### A table of gap between filled and empty levels and defect formation energy for point defects in crystals that contain carbon

This table lists the gap between filled and empty levels and defect formation energy of 10 point defects in crystals that contain carbon. All values were calculated with PBEsol in VASP.

| crystal | crystal structure | defect | gap between filled and empty levels (eV) | defect formation energy (eV) |
|---|---|---|---|---|
| MgCO3 | R-3c | C interstitial, cell of 31 atoms | 1.9 | 5.72 |
| HfSiC2 | Cmc2_1 | O interstitial, +1.5% biaxial strain in the (10-10) plane, cell of 33 atoms | 0.9 | −2.17 |
| Si2C3 | R3m | C vacancy (site 3 of 6), cell of 39 atoms | 0.6 | 1.53 |
| NiCN2 | Cmcm | C-on-Ni antisite, cell of 32 atoms | 0.1 | 2.40 |
| Si7Sn2C | Cm | C-on-Sn antisite (site 1 of 2), cell of 30 atoms | 0.1 | 0.83 |
| Si5SnC6 | P3m1 | C vacancy (site 4 of 6), cell of 47 atoms | 0.0 | 3.59 |
| B2CS | R3m | S-on-C antisite, cell of 28 atoms | 0.0 | 1.37 |
| SiSnC | P3m1 | Sn-on-Si antisite (3-fold site), cell of 24 atoms | 0.0 | 1.22 |
| Si2GeSnC4 | Pm | C vacancy (next to 1 Ge, 1 Si and 2 Sn), cell of 31 atoms | 0.0 | 0.95 |
| Si3Sn2C5 | R3m | C vacancy (site 4 of 5), cell of 29 atoms | 0.0 | 3.61 |

Start with the extremes. The C interstitial in MgCO3 has the highest defect formation energy in the table, at 5.72 eV. The O interstitial in HfSiC2 has the lowest, at −2.17 eV. Now compare gap between filled and empty levels and defect formation energy. In this table there is no clear relation between them.

Each defect is neutral. The energy counts atoms as taken from or given to the pure elements.